# Calculated maximum gap near the Fermi level and substitution energy for silicon-doped crystals

The following maximum gap near the Fermi level and substitution energy of 11 silicon-doped crystals were calculated with GPAW 26.7.0 at the PBEsol level.

<table>
<tr><th>crystal</th><th>crystal structure</th><th>defect</th><th>max. gap near the Fermi level (eV)</th><th>substitution energy (eV)</th></tr>
<tr><td>Tl3AsS3</td><td>R3m</td><td>Si-doped, cell of 28 atoms</td><td>0.620</td><td>-0.2</td></tr>
<tr><td>Ga3AlAs4</td><td>P3m1</td><td>Si-doped, cell of 32 atoms</td><td>0.534</td><td>1.3</td></tr>
<tr><td>AlGa3SbAs3</td><td>Pmm2</td><td>Si-doped, cell of 32 atoms</td><td>0.230</td><td>1.4</td></tr>
<tr><td>InAlN2</td><td>P3m1</td><td>Si-doped, cell of 32 atoms</td><td>0.348</td><td>1.5</td></tr>
<tr><td>Al5As2P3</td><td>I-4m2</td><td>Si-doped, cell of 50 atoms</td><td>1.319</td><td>1.5</td></tr>
<tr><td>GaInSe2</td><td>–</td><td>Si-doped, sheet, cell of 36 atoms</td><td>1.354</td><td>1.6</td></tr>
<tr><td>Al4GaAs5</td><td>Imm2</td><td>Si-doped, cell of 30 atoms</td><td>1.104</td><td>1.9</td></tr>
<tr><td>CaC2</td><td>C2/m</td><td>Si-doped, cell of 72 atoms</td><td>0.777</td><td>2.0</td></tr>
<tr><td>C</td><td>–</td><td>Si-doped, sheet, cell of 32 atoms</td><td>0.210</td><td>2.7</td></tr>
<tr><td>Al5InN6</td><td>P3m1</td><td>Si-doped, cell of 48 atoms</td><td>0.431</td><td>5.4</td></tr>
<tr><td>BN</td><td>Cmc2_1</td><td>Si-doped, +1% biaxial strain in the (11-20) plane, cell of 32 atoms</td><td>2.775</td><td>11.1</td></tr>
</table>

The substitution energy ranges from -0.2 eV for Si-doped Tl3AsS3 to 11.1 eV for Si-doped BN. Knowing the maximum gap near the Fermi level of a crystal here says little about its substitution energy. Averaged over the 3 crystals that contain nitrogen, the substitution energy is 6.0 eV, compared with 1.5 eV for the rest. Only neutral defects are considered. The pure elements serve as the source and sink for added or removed atoms.